### Results for point defects in crystals that contain gold: defect formation energy and maximum gap near the Fermi level

For 9 point defects in crystals that contain gold I computed the defect formation energy and maximum gap near the Fermi level with PBE in VASP 6.6.1. The table gives the results.

```
crystal     crystal structure                                                                        defect  defect formation energy (eV)  max. gap near the Fermi level (eV)
InAu7O4                  C2/m                                              O interstitial, cell of 37 atoms                          -1.1                               0.352
Rb3K3Au2O2              P-4m2                              K-on-Rb antisite (site 1 of 2), cell of 30 atoms                          -0.1                               0.230
KAuF4                  I4/mcm                                              F interstitial, cell of 25 atoms                           0.4                               1.218
CrAuS2                   R-3m                                                  Au vacancy, cell of 27 atoms                           0.6                               0.753
KAuCl4                 P2_1/c                                             Au interstitial, cell of 25 atoms                           0.8                               2.009
Rb3AuO2                  R-3c                                           Rb-on-Au antisite, cell of 24 atoms                           1.4                               1.546
CuAuO                    Cmme                                             Cu interstitial, cell of 25 atoms                           1.5                               0.434
Au2BrCl                I4_1md  Au-on-Cl antisite, −2.4% biaxial strain in the (001) plane, cell of 32 atoms                           1.8                               1.661
RbAu3O2                 P-3m1                                                  Rb vacancy, cell of 35 atoms                           2.8                               1.803
```

Of all entries, the Rb vacancy in RbAu3O2 shows the highest defect formation energy, at 2.8 eV, while the lowest defect formation energy belongs to the O interstitial in InAu7O4, at -1.1 eV. The maximum gap near the Fermi level and the defect formation energy tend to go together: a larger maximum gap near the Fermi level mostly comes with a higher defect formation energy. This does not hold for the F interstitial in KAuF4 and the Cu interstitial in CuAuO. With 1.218 eV against 0.434 eV, the F interstitial in KAuF4 has the larger maximum gap near the Fermi level, yet its defect formation energy is lower: 0.4 eV against 1.5 eV. The Au interstitial in KAuCl4 likewise does not follow the tendency when compared with the Au-on-Cl antisite in Au2BrCl. Its maximum gap near the Fermi level is larger (2.009 eV versus 1.661 eV), but its defect formation energy is lower (0.8 eV versus 1.8 eV). The pure elements serve as the reference for exchanged atoms, and all defects are neutral.